Crystals that contain tin: bulk modulus, density and volume per atom

This table covers 7 crystals that contain tin. Its columns give the bulk modulus, density and volume per atom. The numbers come from PET-OMat-S calculations run in UPET 0.3.1.

```
crystal          bulk modulus (GPa)  density (g/cm³)  volume per atom (Å³)
Ge7Sn5 (P3)                   47.14             5.26                29.007
Ge3Sn (Cm)                    49.09             5.18                26.956
Si4GeSn3 (Cm)                 56.46             4.29                26.179
Si4Ge5Sn (Cm)                 63.82             4.22                23.375
CoAuSn2 (Pmma)                89.55            10.12                20.247
CoAuSn2 (P-3m1)               94.17            10.31                19.867
NiCuPdSn (Pmm2)              140.26             9.83                14.664
```

Let us start with the bulk modulus. NiCuPdSn has the highest bulk modulus in the table, at 140.26 GPa. Ge7Sn5 has the lowest, at 47.14 GPa. Sort the crystals by bulk modulus. Then sort them by volume per atom. The second list is exactly the first one reversed.